## Table of change in volume per atom and distance to the site's neighbours for point defects in crystals that contain selenium

For 14 point defects in crystals that contain selenium, this entry gives change in volume per atom and distance to the site's neighbours as obtained from PBE calculations in VASP.

| crystal | crystal structure | defect | change in volume (%) | mean distance to neighbours (Å) |
|---|---|---|---|---|
| Zn3Cd2Te3Se2 | R3m | 16.7% P | -3.8 | 2.52 |
| Cd5Se4S | R3m | 20% Al | -2.0 | 2.52 |
| AgSnSe2 | R-3m | Ga-doped, cell of 28 atoms | -1.7 | 2.74 |
| MgCd2Se3 | P3m1 | P-doped, cell of 24 atoms | -1.1 | 2.54 |
| Mg2Hg2SeS3 | P3m1 | 12.5% Al | -0.8 | 2.31 |
| Cd5Te2Se2S | R3m | 16.7% Sb | -0.3 | 2.78 |
| Mg2Zn2TeSe3 | Fmm2 | 12.5% Ga | 1.3 | 2.66 |
| Se | P3_121 | Cl-doped, −0.8% biaxial strain in the (0001) plane, cell of 27 atoms | 1.5 | 2.64 |
| PdSe2 | Pa-3 | Au-doped, cell of 24 atoms | 1.7 | 2.74 |
| Zn4SeS3 | Amm2 | Cl-doped, cell of 32 atoms | 1.8 | 2.60 |
| Cd4Se3S | P-43m | Te-doped, cell of 32 atoms | 2.0 | 2.83 |
| ZnHgSeS | R3m | 14.3% Cl | 2.5 | 2.86 |
| GaAgSe2 | I-42d | 25% Cd | 3.4 | 2.71 |
| CdSe | wurtzite | 25% I | 10.9 | 3.12 |

The distance to the site's neighbours ranges from 2.31 Å for Mg2Hg2SeS3 with 12.5% Al to 3.12 Å for CdSe with 25% I. Crystals with a larger change in volume per atom tend to have a larger distance to the site's neighbours as well. Against the trend, Cl-doped Zn4SeS3 combines a larger change in volume per atom than Ga-doped AgSnSe2 (1.8 % versus -1.7 %) with a smaller distance to the site's neighbours (2.60 Å versus 2.74 Å). Split by whether they contain magnesium, the crystals give mean distances to the site's neighbours of 2.50 Å for the 3 that do and 2.73 Å for the others.